Below are 8 point defects in crystals that contain carbon. For each one, the table gives change in volume per atom and distance to the site's neighbours. The values come from PET-OMat-S calculations in UPET.

```
crystal,crystal structure,defect,change in volume (%),mean distance to neighbours (Å)
HfSiC2,P3m1,25% N,-1.235,1.982
Ti3NbCN3,R3m,8.33% O,0.249,2.219
W2C,P-31m,"B-doped, cell of 27 atoms",0.598,2.145
Ti3VAl2C2,P3m1,"Hf-doped, cell of 32 atoms",1.337,2.207
ZrHf2C3,P2/m,16.7% B,1.829,2.391
Hf3W3C5,Cm,20% B,1.985,2.259
Ta3Nb3CN5,P4mm,5% Se,4.137,2.595
SiC,P6_3mc,25% As,19.108,2.366
```

There is a tendency here. A larger change in volume per atom mostly means a larger distance to the site's neighbours. B-doped W2C and Ti3NbCN3 with 8.33% O are one exception. The change in volume per atom of B-doped W2C is larger (0.598 % against 0.249 %). But its distance to the site's neighbours is smaller (2.145 Å against 2.219 Å). The largest change in volume per atom in the table belongs to SiC with 25% As. The smallest belongs to HfSiC2 with 25% N.